**Work function and surface energy calculated for films with (111) faces**

The work function and surface energy of 9 films with (111) faces, calculated at the PBE level with ABINIT, are listed in the table.

| crystal | crystal structure | film | work function (eV) | surface energy (J/m²) |
|---|---|---|---|---|
| Rh(111) | fcc | 11.1 Å | 5.2 | 2.05 |
| Ir2P(111) | antifluorite | 12.9 Å | 5.0 | 1.86 |
| Ag3Au(111) | Cu3Au type | 7.2 Å | 4.7 | 0.78 |
| Ag(111) | fcc | 4.8 Å | 4.4 | 0.75 |
| Al(111) | fcc | 4.7 Å | 4.2 | 0.82 |
| AgSn2(111) | fluorite | 7.9 Å | 4.0 | 0.37 |
| AuBi2(111) | fluorite | 12.3 Å | 4.0 | 0.42 |
| Sc(111) | fcc | 8.1 Å | 3.6 | 1.19 |
| K(111) | bcc | 21.4 Å | 2.2 | 0.13 |

The highest surface energy is found for Rh(111) (2.05 J/m²), the lowest for K(111) (0.13 J/m²). Crystals with a higher surface energy tend to show a larger work function as well. One counterexample is found in Sc(111), whose surface energy is higher than that of Ag(111) (1.19 J/m² against 0.75 J/m²) while its work function is smaller (3.6 eV against 4.4 eV).